The table below gives the mean nearest-neighbour distance, formation energy and density of 20 crystals of space group P-3m1 that contain tin, as calculated with r2SCAN in the unnamed code. The mean atomic mass is not a result of the calculations. It follows directly from the chemical formula.

<table>
<tr><th>crystal</th><th>mean atomic mass (u)</th><th>mean nearest-neighbour distance (Å)</th><th>formation energy (eV/atom)</th><th>density (g/cm³)</th></tr>
<tr><td>CoNi3Cu2Sn6</td><td>90</td><td>2.5536</td><td>−0.082</td><td>8.536</td></tr>
<tr><td>Cd2SnSe3</td><td>97</td><td>2.8797</td><td>−0.579</td><td>6.591</td></tr>
<tr><td>In2Au2Sn</td><td>148</td><td>2.8207</td><td>−0.158</td><td>10.366</td></tr>
<tr><td>AgAu5Sn6</td><td>150</td><td>2.8269</td><td>−0.105</td><td>10.861</td></tr>
<tr><td>Ba3HfSn2O9</td><td>65</td><td>2.2386</td><td>−2.875</td><td>7.551</td></tr>
<tr><td>CoAu5Sn6</td><td>146</td><td>2.7399</td><td>−0.092</td><td>11.219</td></tr>
<tr><td>SnPb2Se3</td><td>128</td><td>3.0527</td><td>−0.589</td><td>7.407</td></tr>
<tr><td>Li13Sn5</td><td>38</td><td>2.7986</td><td>−0.441</td><td>3.504</td></tr>
<tr><td>NiSn2</td><td>99</td><td>2.5873</td><td>0.045</td><td>8.086</td></tr>
<tr><td>Ba3ZrSn2O9</td><td>59</td><td>2.2403</td><td>−2.861</td><td>6.828</td></tr>
<tr><td>CuAu5Sn6</td><td>147</td><td>2.7651</td><td>−0.120</td><td>10.976</td></tr>
<tr><td>CaLa3Sn2</td><td>116</td><td>3.3341</td><td>−0.682</td><td>6.002</td></tr>
<tr><td>SnSiO4</td><td>35</td><td>1.7265</td><td>−1.992</td><td>2.682</td></tr>
<tr><td>Au5PdSn6</td><td>150</td><td>2.8135</td><td>−0.196</td><td>11.140</td></tr>
<tr><td>Ca3LaSn2</td><td>83</td><td>3.2765</td><td>−0.710</td><td>4.445</td></tr>
<tr><td>Y3Mg2Sn</td><td>72</td><td>3.1877</td><td>−0.400</td><td>4.490</td></tr>
<tr><td>Ba3TiSn2O9</td><td>56</td><td>2.1903</td><td>−2.782</td><td>6.830</td></tr>
<tr><td>Cd2SnS3</td><td>73</td><td>2.7673</td><td>−0.629</td><td>5.612</td></tr>
<tr><td>CoCu2Pd3Sn6</td><td>101</td><td>2.6317</td><td>−0.219</td><td>8.864</td></tr>
<tr><td>CoCu2Au3Sn6</td><td>124</td><td>2.6477</td><td>−0.035</td><td>10.142</td></tr>
</table>

The density ranges from 2.682 g/cm³ for SnSiO4 to 11.219 g/cm³ for CoAu5Sn6. Crystals with a higher mean atomic mass tend, on the whole, to have a higher density as well. The tendency does not hold for CaLa3Sn2 and Ba3HfSn2O9. With a mean atomic mass of 116 u, CaLa3Sn2 lies above Ba3HfSn2O9 at 65 u, yet the density of CaLa3Sn2 is lower, with 6.002 g/cm³ against 7.551 g/cm³. That CaLa3Sn2 is less dense than Ba3HfSn2O9 is explained by the volume per atom. The value for CaLa3Sn2 is 32.009 Å³ and that for Ba3HfSn2O9 is 14.248 Å³, which more than compensates for the heavier atoms of CaLa3Sn2. A further exception is found in Ca3LaSn2 and Ba3TiSn2O9: Ca3LaSn2 has the higher mean atomic mass (83 u against 56 u), yet its density (4.445 g/cm³) is lower than that of Ba3TiSn2O9 (6.830 g/cm³). Ca3LaSn2 is less dense than Ba3TiSn2O9 despite its heavier atoms. The reason is the larger space each atom occupies in Ca3LaSn2, 30.920 Å³ as opposed to 13.636 Å³.